### Calculated mean nearest-neighbour distance, band gap and density of crystals of space group P-3m1

The table below lists the calculated mean nearest-neighbour distance, band gap and density of 21 crystals of space group P-3m1, obtained with PBE+D3 in CP2K. Only the mean atomic mass was obtained without calculation, simply from the formula.

```
crystal,mean nearest-neighbour distance (Å),band gap (eV),mean atomic mass (u),density (g/cm³)
Ca2Li2Mg2O5,2.1585,4.2,20,3.137
MgAl2C2,2.0957,1.8,20,2.995
Ca2HN,2.4663,1.7,24,2.438
Mg2ZnO3,2.1249,2.9,27,4.603
Sr2Li2Mg2O5,2.2098,3.3,29,4.014
Li2GaInO4,1.8582,2.0,33,4.376
LiGaS2,2.5067,1.4,35,3.584
Mg2CdN2,2.2083,0.2,38,4.813
SrAl2Si2,2.6491,0.0,40,2.953
GaInCu2O4,1.9286,0.2,47,6.118
Li2Mg2Pb2O5,2.2123,0.3,51,6.893
LuGa2InO6,2.0147,1.6,53,7.211
LuF3,2.2252,6.9,58,6.790
LiGaSe2,2.6527,0.6,59,5.071
GaInS2,2.4541,0.9,62,4.233
CaMg2Sb2,2.9343,0.8,66,3.870
Sn2Se3S,2.7103,0.6,84,5.398
SrCd2As2,2.8191,0.2,92,5.983
Cd5PbSe6,2.8671,0.0,104,7.157
Bi3Te2S,3.0197,0.0,152,7.832
Bi2Se,3.0325,0.0,166,8.768
```

At the top of the range stands Bi2Se, with a mean nearest-neighbour distance of 3.0325 Å. At the bottom stands Li2GaInO4, with 1.8582 Å. Mean nearest-neighbour distance and mean atomic mass tend to move together here, a larger mean nearest-neighbour distance mostly coming with a higher mean atomic mass. Compare Ca2HN with LuGa2InO6. With 2.4663 Å against 2.0147 Å, Ca2HN has the larger mean nearest-neighbour distance, and still its mean atomic mass is lower: 24 u against 53 u. Likewise, compare Sr2Li2Mg2O5 with GaInCu2O4. The mean nearest-neighbour distance of Sr2Li2Mg2O5 is larger (2.2098 Å versus 1.9286 Å), and still its mean atomic mass of 29 u is lower than that of GaInCu2O4, which is 47 u.